# Crystals of three elements: volumes per atom

The table below lists the volumes per atom of 15 crystals of three elements, calculated with PBE in VASP. No calculation was needed for the mean atomic mass, which is given by the formula.

| crystal | structure | mean atomic mass (u) | volume per atom (Å³) |
|---|---|---|---|
| MgScI2 | P4/mmm | 81 | 30.1 |
| Ge3SnTe4 | I4/mmm | 106 | 28.6 |
| CsPtS | P-6m2 | 120 | 27.5 |
| ZnSeS | P1 | 59 | 25.6 |
| Mg2CdS | P6/mmm | 48 | 23.6 |
| Ga4As3N | I4/mmm | 65 | 17.7 |
| Al2BAs2 | P4mm | 43 | 17.5 |
| PdIr3B | P6/mmm | 139 | 17.3 |
| Si2As2O | I4/mmm | 44 | 16.0 |
| ZrNb2N3 | P3m1 | 53 | 14.1 |
| Al2BP3 | P-3m1 | 26 | 14.1 |
| Y5AlN6 | P4/mmm | 46 | 14.0 |
| Na2HgH4 | F-43m | 36 | 13.1 |
| TaNb2O5 | C2/m | 56 | 11.8 |
| ScB2N3 | P-62m | 18 | 9.3 |

At the top of the range in volume per atom sits MgScI2 with 30.1 Å³, and at the bottom ScB2N3 with 9.3 Å³. In most cases, the crystal with the higher mean atomic mass also has the larger volume per atom. Against the tendency, the volume per atom of TaNb2O5 is smaller than that of Al2BAs2 (11.8 Å³ against 17.5 Å³), even though TaNb2O5 has the higher mean atomic mass (56 u against 43 u). If we take only the 3 crystals that contain sulfur, the mean volume per atom is 25.6 Å³, compared with 17.0 Å³ for the remaining ones.